Using rVV10 as implemented in the unnamed plane-wave code, the electron affinity, layer spacing and minimum direct gap of 13 sheets that contain sulfur were calculated. The results are shown below.

```
crystal                     form  electron affinity (eV)  layer spacing (Å)  minimum direct gap (eV)
ZrSnS4                  2 layers                     6.6              5.856                     0.77
HfSn3S8                 3 layers                     6.1              5.842                     0.74
Nb2S5                   2 layers                     5.9              5.947                     0.86
V2Pd3S8                 3 layers                     5.5              6.545                     1.14
Zr2Hf3SeS9              2 layers                     5.4              5.909                     1.00
Pt2Sn3S10               2 layers                     5.1              5.667                     1.33
PdS2                    4 layers                     4.9              3.785                     0.88
AgBP2S6                 2 layers                     4.7              6.395                     1.16
GaS                     3 layers                     4.5              7.750                     1.41
As2Te2S     parallel, Te over As                     4.4              9.858                     0.91
MoSeS                   4 layers                     4.3              6.470                     1.33
InSbS                   2 layers                     4.2              5.601                     1.32
SnS                     3 layers                     3.6              5.757                     1.40
```

Where the minimum direct gap is larger, the electron affinity is mostly smaller. For Pt2Sn3S10 (minimum direct gap 1.33 eV, electron affinity 5.1 eV) and As2Te2S (minimum direct gap 0.91 eV, electron affinity 4.4 eV), the tendency fails: the larger minimum direct gap belongs to Pt2Sn3S10, yet its electron affinity is larger. The minimum direct gap ranges from 0.74 eV for HfSn3S8 to 1.41 eV for GaS.